# Densities of states near the Fermi level of crystals that contain phosphorus

For 16 crystals that contain phosphorus we calculated the densities of states near the Fermi level with PBE, using CP2K 2026.2. The results are collected in the table below. The crystal structures used in these calculations had previously been relaxed with PBEsol. Mean atomic masses were computed from the chemical formulae and do not depend on the calculations.

```
crystal     structure  mean atomic mass (u)  DOS within 0.2 eV of the Fermi level (states/eV per atom)
LiFeP          P4/nmm                    31                                                       0.51
NbGaP           P-62m                    65                                                       0.50
TaNbP2           Pmm2                    84                                                       0.18
AlGa3P2N2        P3m1                    41                                                       0.09
Ga2Sb3P5          R3m                    66                                                       0.27
TaP           WC type                   106                                                       0.14
Cd3Cu3P4        P-43m                    65                                                       0.49
Sr2InPS6         Pmm2                    51                                                       0.02
TiGaP           P-62m                    50                                                       0.67
TaPC2             R3m                    59                                                       0.73
Hf3Ru3As2P        P-6                   113                                                       0.55
MoP2           Cmc2_1                    53                                                       0.16
CuGeP2          I-42d                    50                                                       0.49
Al3PN2           P3m1                    23                                                       0.12
SrCo2P2        I4/mmm                    53                                                       0.65
SrFe2P2        I4/mmm                    52                                                       0.49
```

Within this set, the density of states near the Fermi level does not vary with the mean atomic mass in any systematic way. Sr2InPS6 and SrFe2P2 have almost the same mean atomic mass (51 u and 52 u) but clearly different values of the density of states near the Fermi level (0.02 states/eV per atom and 0.49 states/eV per atom).